**A table of films with (110) faces that contain ruthenium with their density of states near the Fermi level and surface energy**

The following table gives the calculated density of states near the Fermi level and surface energy for each of 10 films with (110) faces that contain ruthenium. All values were obtained with PBEsol in VASP 6.6.1.

| crystal | crystal structure | film | DOS within 0.2 eV of the Fermi level (states/eV per atom) | surface energy (J/m²) |
|---|---|---|---|---|
| MgZrInRu(110) | P4mm | 9.3 Å | 0.720 | 1.50 |
| CoRuSi4(110) | C2/m | 7.1 Å | 0.471 | 2.02 |
| IrRu(110) | P4/mmm | 5.7 Å | 1.428 | 3.55 |
| Al4CoPtRu2(110) | P4/mmm | 10.5 Å | 0.621 | 2.20 |
| V2RuMo(110) | Heusler | 8.5 Å | 0.839 | 3.09 |
| AlCoNiRu(110) | F-43m | 8.1 Å | 1.303 | 2.30 |
| CoNiPtRu(110) | P4mm | 5.6 Å | 1.480 | 2.78 |
| Al2CuRu(110) | P4/mmm | 8.6 Å | 0.393 | 1.84 |
| HfTiCuRu(110) | P4mm | 6.6 Å | 0.889 | 2.03 |
| Ga2RhRu(110) | Heusler | 8.5 Å | 0.595 | 1.93 |

On the whole, crystals with a higher density of states near the Fermi level also have a higher surface energy. One exception is MgZrInRu(110). Its density of states near the Fermi level of 0.720 states/eV per atom exceeds the 0.471 states/eV per atom of CoRuSi4(110), while its surface energy, at 1.50 J/m², is lower than that of CoRuSi4(110), at 2.02 J/m².